**A look at mean nearest-neighbour distance, formation energy and lattice parameter c across crystals of space group Imma that contain tungsten**

We calculated mean nearest-neighbour distance, formation energy and lattice parameter c for 10 crystals of space group Imma that contain tungsten with PBEsol, using the unnamed code, and put the results in the table below. Just to be clear, the mean atomic mass comes from the formula, not from the calculations.

<table>
<tr><th>crystal</th><th>mean nearest-neighbour distance (Å)</th><th>mean atomic mass (u)</th><th>formation energy (eV/atom)</th><th>c (Å)</th></tr>
<tr><td>TiTaW</td><td>2.74</td><td>137.55</td><td>−0.0115</td><td>7.363</td></tr>
<tr><td>WMo</td><td>2.72</td><td>139.90</td><td>−0.0087</td><td>8.892</td></tr>
<tr><td>WMoSi4</td><td>2.59</td><td>65.36</td><td>−0.5277</td><td>9.042</td></tr>
<tr><td>HfWS4</td><td>2.44</td><td>81.76</td><td>−1.0359</td><td>9.700</td></tr>
<tr><td>LiWAsO6</td><td>1.91</td><td>40.19</td><td>−1.7848</td><td>9.805</td></tr>
<tr><td>CsWSbO6</td><td>2.05</td><td>59.39</td><td>−1.9777</td><td>10.371</td></tr>
<tr><td>RbNbWO6</td><td>2.05</td><td>50.91</td><td>−2.4595</td><td>10.389</td></tr>
<tr><td>KNbWO6</td><td>2.02</td><td>45.76</td><td>−2.4368</td><td>10.392</td></tr>
<tr><td>CsNbWO6</td><td>2.06</td><td>56.18</td><td>−2.4897</td><td>10.407</td></tr>
<tr><td>NaNbWO6</td><td>1.96</td><td>43.97</td><td>−2.3405</td><td>10.408</td></tr>
</table>

Of all the crystals listed, WMo comes out with the highest formation energy, −0.0087 eV/atom, while CsNbWO6 has the lowest, −2.4897 eV/atom. Lattice parameter c and formation energy mostly pull in opposite directions in this table. One exception is NaNbWO6 against RbNbWO6: NaNbWO6 has the larger lattice parameter c (10.408 Å versus 10.389 Å), but its formation energy is higher, −2.3405 eV/atom versus −2.4595 eV/atom. Of the crystals listed, 6 contain oxygen. Their formation energy averages −2.2482 eV/atom, against −0.3960 eV/atom for the remaining ones.